**Crystals that contain nitrogen: formation energy, density and mean nearest-neighbour distance**

Take 9 crystals that contain nitrogen. Their formation energy, density and mean nearest-neighbour distance were worked out with MACE-MPA-0+D3(BJ) in MACE 0.3.16, and that is what the table shows. Unlike the other columns, the mean atomic mass follows from the formula alone.

```
crystal	structure	formation energy (eV/atom)	mean atomic mass (u)	density (g/cm³)	mean nearest-neighbour distance (Å)
CdGe2SnN4	Cm	0.024	54.1	6.553	1.9416
NbNO	C2/m	-1.716	41.0	4.880	1.9486
Al3GaIn2N6	Cm	-0.854	38.7	5.297	1.9363
Y2Sc2AlN5	C2/m	-1.733	36.5	5.063	2.2155
Ga3BN4	P-43m	-0.636	34.5	5.910	1.7407
Al3InN4	Pmmm	-0.879	31.5	5.499	2.0484
Al5InN6	R32	-1.124	27.8	4.374	1.9079
AlB3AsN3	Pmm2	-0.448	22.0	3.069	1.5464
MgSiN2	R-3m	-1.154	20.1	3.991	1.9804
```

There is a tendency here: where the mean atomic mass is higher, the density is usually higher too. Compare NbNO with Ga3BN4. The mean atomic mass is higher for NbNO (41.0 u against 34.5 u), but the density of NbNO is lower (4.880 g/cm³ against 5.910 g/cm³). You might expect the heavier atoms of NbNO to make it the denser of the two, but each atom there occupies 13.9 Å³, compared with 9.7 Å³ in Ga3BN4, and that is why NbNO comes out less dense. If you run down the column, CdGe2SnN4 has the highest density at 6.553 g/cm³, and AlB3AsN3 has the lowest at 3.069 g/cm³.